## Crystals that contain aluminium: calculated density, mean nearest-neighbour distance, static permittivity and refractive index

Using the unnamed code at the r2SCAN level, I obtained the density, mean nearest-neighbour distance, static permittivity and refractive index for 12 crystals that contain aluminium, as tabulated below.

| crystal | structure | density (g/cm³) | mean nearest-neighbour distance (Å) | static relative permittivity | long-wavelength refractive index |
|---|---|---|---|---|---|
| LiAlO2 | R3m | 2.73 | 1.7645 | 7 | 1.69 |
| Al2O3 | R-3c | 3.99 | 1.8559 | 10 | 1.75 |
| Li3AlGa2O6 | Cm | 3.74 | 1.7920 | 9 | 1.79 |
| Mg2AlGa3O8 | Cm | 4.89 | 1.9079 | 10 | 1.84 |
| AlN | wurtzite | 3.27 | 1.8880 | 8 | 2.05 |
| LaAlO3 | R-3c | 6.51 | 2.0271 | 27 | 2.10 |
| AlN | rock salt | 4.14 | 2.0189 | 18 | 2.18 |
| Sc2AlGaN4 | I-4 | 4.00 | 1.9630 | 11 | 2.39 |
| AlAgSe2 | P6_3/mmc | 5.24 | 2.4923 | 10 | 2.65 |
| AlP | zinc blende | 2.34 | 2.3723 | 9 | 2.71 |
| AlIn3P4 | P-43m | 4.23 | 2.4524 | 12 | 2.99 |
| Al3InAs4 | P-43m | 4.26 | 2.4869 | 11 | 3.00 |

The refractive index ranges from 1.69 for LiAlO2 to 3.00 for Al3InAs4. I observe a tendency for the mean nearest-neighbour distance to increase along with the refractive index, with some exceptions. An exception: Sc2AlGaN4 has a higher refractive index than LaAlO3 (2.39 against 2.10), yet its mean nearest-neighbour distance of 1.9630 Å is smaller than the 2.0271 Å of LaAlO3. The mean refractive index is 1.83 for the 5 crystals that contain oxygen and 2.57 for those that do not.